# The minimum direct gaps of crystals of space group P6_3mc that contain sulfur compared

The minimum direct gaps of 7 crystals of space group P6_3mc that contain sulfur were calculated with HSE06@PBE in GPAW, and the results are collected in the following table. The crystal structures used here had been relaxed beforehand with another method, r2SCAN+D3(BJ). The mean atomic mass is fixed by the formula, so it is not among the calculated results.

```json
[
  {"crystal": "Hg3AsSe3SI", "mean atomic mass (u)": 119, "minimum direct gap (eV)": 2.151},
  {"crystal": "WSeS", "mean atomic mass (u)": 98, "minimum direct gap (eV)": 2.137},
  {"crystal": "MoSeS", "mean atomic mass (u)": 69, "minimum direct gap (eV)": 2.001},
  {"crystal": "WTeS", "mean atomic mass (u)": 114, "minimum direct gap (eV)": 1.996},
  {"crystal": "GaInS2", "mean atomic mass (u)": 62, "minimum direct gap (eV)": 1.859},
  {"crystal": "MoTeS", "mean atomic mass (u)": 85, "minimum direct gap (eV)": 1.847},
  {"crystal": "MgIn2S4", "mean atomic mass (u)": 55, "minimum direct gap (eV)": 1.562}
]
```

Of all the crystals in the table, Hg3AsSe3SI has the largest minimum direct gap, 2.151 eV, and MgIn2S4 the smallest, 1.562 eV. The minimum direct gap and the mean atomic mass tend to rise together: where the minimum direct gap is larger, the mean atomic mass is usually higher too. One exception is WSeS compared with WTeS. Its minimum direct gap of 2.137 eV exceeds the 1.996 eV of WTeS, while its mean atomic mass of 98 u is lower than the 114 u of WTeS. The crystals MoSeS and WTeS have nearly the same minimum direct gap, 2.001 eV and 1.996 eV, yet their mean atomic mass differs clearly: 69 u against 114 u. If we split the table, the 3 crystals that contain selenium come to a mean minimum direct gap of 2.096 eV, and the remaining ones to 1.816 eV.